Calculations with CHGNet 0.3.0 in the chgnet package supply the densities of 11 crystals of space group Cm, and these values make up the table below. It should be kept in mind that the mean atomic mass follows from the formula alone and is not a computed result.

| crystal | density (g/cm³) | mean atomic mass (u) |
|---|---|---|
| TaW2Si4Ge2 | 10.06 | 89.58 |
| ScAl3O6 | 3.49 | 22.19 |
| Sc2AlGaN4 | 4.86 | 30.33 |
| MgCdCu4O6 | 5.38 | 40.57 |
| Mg5CdS6 | 2.50 | 35.52 |
| ScBN2 | 3.57 | 20.95 |
| AlIn3P4 | 4.19 | 61.92 |
| GaAl3N4 | 3.94 | 25.84 |
| BaSr3Si4N8 | 4.52 | 39.04 |
| HfTi2Nb3C5N | 7.77 | 52.25 |
| MgZrO3 | 4.33 | 32.71 |

The density is highest for TaW2Si4Ge2, which reaches 10.06 g/cm³, and lowest for Mg5CdS6, which has 2.50 g/cm³. In most cases, the crystals whose mean atomic mass is higher are also those whose density is higher. The tendency does not hold in every case. Compare Mg5CdS6 and GaAl3N4: the former has the higher mean atomic mass (35.52 u against 25.84 u), but its density is lower (2.50 g/cm³ against 3.94 g/cm³). One might expect Mg5CdS6, with its heavier atoms, to be the denser of the two. It is not, because each atom takes up more room: 23.62 Å³ as against 10.88 Å³ for GaAl3N4. As density equals mean atomic mass divided by volume per atom, this is the whole explanation. Consider, too, AlIn3P4 and Sc2AlGaN4. Here AlIn3P4 has the higher mean atomic mass, 61.92 u against 30.33 u, while its density of 4.19 g/cm³ is lower than that of Sc2AlGaN4 (4.86 g/cm³). Although the atoms of AlIn3P4 are heavier than those of Sc2AlGaN4, AlIn3P4 has the lower density. This follows from the volume per atom, which is 24.52 Å³ for AlIn3P4 and only 10.36 Å³ for Sc2AlGaN4. The larger volume more than offsets the greater mass.